Change in volume per atom and distance to the site's neighbours of aluminium-doped crystals

For 9 aluminium-doped crystals I calculated the change in volume per atom and distance to the site's neighbours with MACE-MPA-0, using MACE 0.3.16. The results are in the table.

```
crystal   crystal structure                                                                defect  change in volume (%)  mean distance to neighbours (Å)
Pd2SiGe              Pmc2_1                                            Al-doped, cell of 32 atoms                   0.3                             2.66
GeSn               wurtzite                                            Al-doped, cell of 36 atoms                  -0.5                             2.54
Co2SiO4              spinel                                            Al-doped, cell of 28 atoms                   0.2                             1.82
GaInAsP                Pmm2     Al-doped, −1% biaxial strain in the (100) plane, cell of 32 atoms                  -0.1                             2.44
MgZn6Te7                R3m                                            Al-doped, cell of 42 atoms                  -0.2                             2.68
Cd3HgS4                Amm2                                            Al-doped, cell of 32 atoms                  -1.8                             2.30
ZnBeTeSe               P3m1                                            Al-doped, cell of 36 atoms                   1.3                             2.58
SiGeO4                  I-4  Al-doped, +2.25% biaxial strain in the (001) plane, cell of 24 atoms                   1.0                             1.76
Cr2CdSe4             spinel                                            Al-doped, cell of 28 atoms                  -2.2                             2.47
```

In this table the change in volume per atom and the distance to the site's neighbours showed no clear relation. I split the table into the 3 crystals that contain silicon and the remainder. The mean distance to the site's neighbours was 2.08 Å for the first group and 2.50 Å for the second.